9 crystals of space group Cm that contain nitrogen were calculated with PBE in GPAW. The table gives their band gaps. Before the calculations, each structure was relaxed using PBEsol. Unlike the other columns, mean atomic mass follows directly from the formula.

| crystal | band gap (eV) | mean atomic mass (u) |
|---|---|---|
| Al3B3AsN5 | 1.1 | 21.53 |
| Ga6PN5 | 1.0 | 43.28 |
| Ga3B3AsN5 | 0.7 | 32.21 |
| In3B3AsN5 | 0.0 | 43.49 |
| Y3ScGa2N6 | 1.8 | 44.60 |
| YInN2 | 1.2 | 57.94 |
| Y3Ga2InN6 | 1.3 | 50.42 |
| YSc3InN5 | 0.8 | 40.86 |
| ZrHf5N6O3 | 1.9 | 74.38 |

Where the mean atomic mass is higher, the band gap is usually larger too. Counterexample: In3B3AsN5, mean atomic mass 43.49 u, band gap 0.0 eV, against Al3B3AsN5, mean atomic mass 21.53 u, band gap 1.1 eV. The mean atomic mass is higher for In3B3AsN5, the band gap smaller.